# Calculated c-axis thermal expansion coefficient at 300 K and Young's modulus of crystals that contain zirconium

This table gives c-axis thermal expansion coefficient at 300 K and Young's modulus for 10 crystals that contain zirconium. They were computed in VASP 6.6.1 at the PBEsol level.

\begin{tabular}{lrr}
\hline
crystal & c-axis thermal expansion coefficient at 300 K (×10⁻⁶/K) & Young's modulus (GPa) \\
\hline
ZrTaC2 (R-3m) & 5.27 & 498 \\
ZrHf2C3 (P-3m1) & 5.18 & 439 \\
ZrTiN2 (R-3m) & 6.58 & 423 \\
ZrSiO (P4/nmm) & 7.16 & 298 \\
ZrCO4 (I4\_1/amd) & 2.34 & 288 \\
ZrSiS (P4/nmm) & 8.93 & 234 \\
ZrO2 (P4\_2/nmc) & 13.00 & 203 \\
BaZrO3 (I4/mcm) & -2.75 & 201 \\
ZrSiC2 (P3m1) & -3.39 & 141 \\
ZrAu2 (I4/mmm) & 9.14 & 102 \\
\hline
\end{tabular}

At 13.00 ×10⁻⁶/K, the c-axis thermal expansion coefficient at 300 K of ZrO2 is the largest in the table. The smallest is that of ZrSiC2, at -3.39 ×10⁻⁶/K. Sorting the crystals by Young's modulus reveals no clear pattern in the c-axis thermal expansion coefficient at 300 K.